## Results for lattice parameter a and Young's modulus of crystals of the NiAs type that contain nitrogen

The table below lists the lattice parameter a and Young's modulus of 6 crystals of the NiAs type that contain nitrogen. All values were calculated with PBEsol using VASP.

\begin{tabular}{lrr}
\hline
crystal & a (Å) & Young's modulus (GPa) \\
\hline
VN & 2.7198 & 588.4 \\
AlN & 2.8357 & 454.7 \\
TiN & 2.9401 & 397.8 \\
GaN & 2.9711 & 147.5 \\
ScN & 3.1227 & 318.9 \\
InN & 3.2548 & 116.1 \\
\hline
\end{tabular}

Among the crystals listed, InN has the largest lattice parameter a, at 3.2548 Å, whereas the smallest lattice parameter a, 2.7198 Å, belongs to VN. As a rule, though not without exceptions, the crystals with the higher Young's moduli are those with the smaller lattice parameters a.

An exception is provided by ScN and GaN. The Young's modulus is higher for ScN, at 318.9 GPa compared with 147.5 GPa, yet the lattice parameter a of ScN is larger, at 3.1227 Å compared with 2.9711 Å. In the series AlN 2.8357 Å, GaN 2.9711 Å, InN 3.2548 Å, in which a single element is replaced by the next one down its group, the lattice parameter a rises at each step.